# Band gap and effective hole mass of crystals of four elements

Here are 11 crystals of four elements. We calculated their band gap and effective hole mass with rVV10, using the unnamed plane-wave code.

| crystal | structure | band gap (eV) | hole mass (mₑ) |
|---|---|---|---|
| Ga2B2AsN3 | Pmm2 | 1.005 | 1.51 |
| H4CSN2 | P2_1/c | 4.071 | 3.06 |
| LuPbAsI2 | P-6m2 | 0.802 | 0.79 |
| PtSn2Se3S3 | Cm | 0.514 | 0.37 |
| GaBPN | P-6m2 | 0.880 | 0.26 |
| ZrHf2Se4S2 | Cm | 0.556 | 0.57 |
| SeC2S2N2 | Pnma | 1.820 | 2.27 |
| TiSn3Se3S5 | P3m1 | 0.297 | 0.21 |
| AlGaS2Br2 | Pmm2 | 1.326 | 0.65 |
| ThCa2HfBr12 | Pmm2 | 1.141 | 1.00 |
| RbKAl2Br8 | Cmmm | 2.010 | 2.48 |

- Now compare the effective hole mass with the band gap. A larger effective hole mass mostly comes with a larger band gap.
- The trend isn't perfect. Compare Ga2B2AsN3 with AlGaS2Br2. Effective hole mass: 1.51 mₑ and 0.65 mₑ. Band gap: 1.005 eV and 1.326 eV. So Ga2B2AsN3 has the larger effective hole mass, but its band gap is smaller.
- Same thing with ZrHf2Se4S2 and GaBPN. Look at effective hole mass first. ZrHf2Se4S2 is at 0.57 mₑ and GaBPN is at 0.26 mₑ, so ZrHf2Se4S2 has the larger effective hole mass. Now band gap. ZrHf2Se4S2 is at 0.556 eV and GaBPN is at 0.880 eV. So the band gap of ZrHf2Se4S2 is smaller.
- The band gap runs from 0.297 eV for TiSn3Se3S5 up to 4.071 eV for H4CSN2.
- Split the table. The 4 crystals that contain nitrogen have a mean band gap of 1.944 eV. The others have 0.949 eV.